# A table of defect formation energy and maximum shift of a host atom for point defects in crystals that contain germanium

What follows is a table of 8 point defects in crystals that contain germanium with their defect formation energy and maximum shift of a host atom, each value calculated with MACE-MPA-0 in MACE 0.3.16.

```json
[
  {"crystal": "Mg2TiGeO6", "crystal structure": "R3", "defect": "O interstitial, cell of 41 atoms", "defect formation energy (eV)": 1.9, "max. shift of a host atom (Å)": 0.68},
  {"crystal": "SiGe3", "crystal structure": "P3m1", "defect": "Si-on-Ge antisite (site 6 of 6), cell of 32 atoms", "defect formation energy (eV)": 0.1, "max. shift of a host atom (Å)": 0.05},
  {"crystal": "Si3Ge2C", "crystal structure": "P3m1", "defect": "Ge-on-Si antisite (next to 3 C and 1 Ge), cell of 24 atoms", "defect formation energy (eV)": 0.0, "max. shift of a host atom (Å)": 0.09},
  {"crystal": "Ge2N2O", "crystal structure": "Cmc2_1", "defect": "N vacancy, cell of 29 atoms", "defect formation energy (eV)": 1.8, "max. shift of a host atom (Å)": 0.23},
  {"crystal": "Ba4Mg2In2Si3Ge", "crystal structure": "Fmm2", "defect": "Ge-on-Mg antisite (next to 1 Ge and 2 Si), cell of 24 atoms", "defect formation energy (eV)": -0.1, "max. shift of a host atom (Å)": 0.15},
  {"crystal": "Si4Ge", "crystal structure": "Cm", "defect": "Ge interstitial, cell of 31 atoms", "defect formation energy (eV)": 3.4, "max. shift of a host atom (Å)": 1.31},
  {"crystal": "WSiGe", "crystal structure": "I4mm", "defect": "W vacancy, cell of 26 atoms", "defect formation energy (eV)": 1.9, "max. shift of a host atom (Å)": 0.09},
  {"crystal": "Si7Ge", "crystal structure": "Cm", "defect": "Ge vacancy, cell of 31 atoms", "defect formation energy (eV)": 2.9, "max. shift of a host atom (Å)": 0.74}
]
```

The maximum shift of a host atom follows the defect formation energy fairly well, in the sense that crystals whose defect formation energy is higher mostly have a larger maximum shift of a host atom too. An example that does not follow the pattern is the Si-on-Ge antisite in SiGe3, whose defect formation energy of 0.1 eV exceeds the -0.1 eV of the Ge-on-Mg antisite in Ba4Mg2In2Si3Ge, while the maximum shift of a host atom of the Si-on-Ge antisite in SiGe3 (0.05 Å) is smaller than that of the Ge-on-Mg antisite in Ba4Mg2In2Si3Ge (0.15 Å). The maximum shift of a host atom ranges from 0.05 Å for the Si-on-Ge antisite in SiGe3 up to 1.31 Å for the Ge interstitial in Si4Ge. The defects are all neutral, and their energies refer to atoms exchanged with the pure elements.